Point defects in crystals that contain nitrogen, maximum shift of a host atom and density of states near the Fermi level from calculation

We report calculated maximum shift of a host atom and density of states near the Fermi level for 13 point defects in crystals that contain nitrogen. Calculations used PBEsol in the unnamed code.

| crystal | crystal structure | defect | max. shift of a host atom (Å) | DOS within 0.4 eV of the Fermi level (states/eV per atom) |
|---|---|---|---|---|
| Hf2CN | R-3m | Hf vacancy, cell of 51 atoms | 0.114 | 0.192 |
| Hf2Ti3CN4 | R-3m | N vacancy (next to 6 Ti), cell of 39 atoms | 0.093 | 0.355 |
| ScN | rock salt | N vacancy, cell of 31 atoms | 0.074 | 0.148 |
| HfTi4N4 | I4/m | Ti-on-Hf antisite, cell of 36 atoms | 0.060 | 0.461 |
| HfTi2N3 | P-3m1 | N vacancy (next to 3 Hf and 3 Ti), cell of 23 atoms | 0.069 | 0.400 |
| Hf3Nb2CN4 | R-3m | N vacancy (next to 3 Hf and 3 Nb), cell of 39 atoms | 0.061 | 0.326 |
| WMoN2 | Pmm2 | N vacancy (next to 2 Mo and 4 W), cell of 31 atoms | 0.035 | 0.468 |
| Hf2AlN | P6_3/mmc | N vacancy, cell of 31 atoms | 0.041 | 0.453 |
| WMo7N8 | Pmm2 | N vacancy (site 4 of 4), cell of 31 atoms | 0.047 | 0.413 |
| Ti2CN | R-3m | H interstitial, cell of 29 atoms | 0.103 | 0.309 |
| Zr5C3N2 | R-3m | Zr vacancy (site 2 of 3), cell of 39 atoms | 0.117 | 0.182 |
| TiTa2Nb2N5 | I4/mmm | N vacancy (next to 1 Nb, 4 Ta and 1 Ti), cell of 49 atoms | 0.131 | 0.401 |
| YInN2 | P4/mmm | Y interstitial, cell of 33 atoms | 2.797 | 0.143 |

A larger maximum shift of a host atom is mostly accompanied by a lower density of states near the Fermi level. The N vacancy in TiTa2Nb2N5 deviates from this trend: its maximum shift of a host atom (0.131 Å) exceeds that of the N vacancy in ScN (0.074 Å), yet its density of states near the Fermi level (0.401 states/eV per atom) is higher than that of the N vacancy in ScN (0.148 states/eV per atom). The maximum shift of a host atom of the Y interstitial in YInN2, 2.797 Å, is the maximum of the set. The minimum, 0.035 Å, belongs to the N vacancy in WMoN2.